Crystals of space group P3m1: c-axis phonon-limited resistivity at 300 K, density and mean nearest-neighbour distance

This table contains calculated values of the c-axis phonon-limited resistivity at 300 K, density and mean nearest-neighbour distance for 16 crystals of space group P3m1. The calculations were made with r2SCAN in the unnamed code.

\begin{tabular}{lrrr}
\hline
crystal & c-axis phonon-limited resistivity at 300 K (μΩ cm) & density (g/cm³) & mean nearest-neighbour distance (Å) \\
\hline
Ta3VCN3 & 223.5 & 12.9 & 2.178 \\
AlWMoC & 90.6 & 10.1 & 2.318 \\
ZrNb2WN4 & 325.4 & 9.9 & 2.181 \\
ZrTaNb2N4 & 104.2 & 9.8 & 2.208 \\
ZrHfNb2N4 & 58.6 & 9.5 & 2.220 \\
PtTeSe & 50.3 & 9.4 & 2.608 \\
Al3NiIrRu & 8.3 & 9.3 & 2.524 \\
In3NiCu & 8.9 & 8.5 & 2.633 \\
PdTeSe & 29.9 & 7.7 & 2.618 \\
Nb3VCN3 & 79.6 & 7.6 & 2.180 \\
Al3NiPt & 7.8 & 7.5 & 2.470 \\
NiTeSe & 26.0 & 7.1 & 2.472 \\
Al3CoNiRu & 8.0 & 6.8 & 2.473 \\
NbVBC & 12.0 & 6.6 & 1.973 \\
Ti2NbCN2 & 29.1 & 6.3 & 2.134 \\
Al3NiAg & 8.1 & 5.3 & 2.475 \\
\hline
\end{tabular}

Among the crystals listed, the c-axis phonon-limited resistivity at 300 K is highest for ZrNb2WN4 at 325.4 μΩ cm and lowest for Al3NiPt at 7.8 μΩ cm. A tendency is seen for the c-axis phonon-limited resistivity at 300 K to be higher in crystals whose density is higher. Al3NiIrRu does not follow this tendency. Compared with Ti2NbCN2, it has the higher density (9.3 g/cm³ against 6.3 g/cm³), but the lower c-axis phonon-limited resistivity at 300 K (8.3 μΩ cm against 29.1 μΩ cm). The tendency is likewise not followed by Al3NiPt when compared with NbVBC. With 7.5 g/cm³ against 6.6 g/cm³, the density of Al3NiPt is higher, while its c-axis phonon-limited resistivity at 300 K of 7.8 μΩ cm is lower than the c-axis phonon-limited resistivity at 300 K of 12.0 μΩ cm found for NbVBC. The series NiTeSe 26.0 μΩ cm, PdTeSe 29.9 μΩ cm, PtTeSe 50.3 μΩ cm follows one element down its group, and the c-axis phonon-limited resistivity at 300 K is higher at each step. For the 3 crystals that contain zirconium, the c-axis phonon-limited resistivity at 300 K averages 162.7 μΩ cm. The remaining crystals average 44.8 μΩ cm.